## Table of outward shift of the neighbours and maximum shift of a host atom for point defects in crystals that contain tungsten

Calculations with PBEsol in VASP gave the outward shift of the neighbours and maximum shift of a host atom of 8 point defects in crystals that contain tungsten. These values are collected in the table.

```
crystal   crystal structure                                                                                              defect  mean outward shift of neighbours (Å)  max. shift of a host atom (Å)
WMoN2              P6_3/mmc                                                                  Mo-on-W antisite, cell of 32 atoms                                  0.01                           0.01
WO3               ReO3 type                                                                         W vacancy, cell of 31 atoms                                  0.02                           0.02
WSiGe                  I4mm                                                                 Ge-on-Si antisite, cell of 27 atoms                                  0.02                           0.02
NbW4                 I4/mmm                                                  W vacancy (next to 4 Nb and 4 W), cell of 24 atoms                                 -0.05                           0.06
TaCo6W               P4/mmm  W-on-Co antisite (next to 8 Co and 4 W), −3.6% biaxial strain in the (001) plane, cell of 32 atoms                                  0.06                           0.08
Ba2MgWO6              Fm-3m                                                                         O vacancy, cell of 29 atoms                                  0.03                           0.09
TiWN2                  P3m1                                                           W vacancy (site 2 of 2), cell of 31 atoms                                  0.07                           0.22
W2As3                  C2/m                                                    As-on-W antisite (6-fold site), cell of 30 atoms                                  0.08                           0.38
```

In maximum shift of a host atom, the As-on-W antisite in W2As3 leads the table with 0.38 Å. The Mo-on-W antisite in WMoN2 comes last with 0.01 Å. The maximum shift of a host atom tends to follow the outward shift of the neighbours. It is mostly larger where the outward shift of the neighbours is larger. The W vacancy in WO3 and the W vacancy in NbW4 break the tendency. With 0.02 Å, the outward shift of the neighbours of the W vacancy in WO3 is larger than the -0.05 Å of the W vacancy in NbW4. Its maximum shift of a host atom, 0.02 Å, is smaller than the 0.06 Å of the W vacancy in NbW4.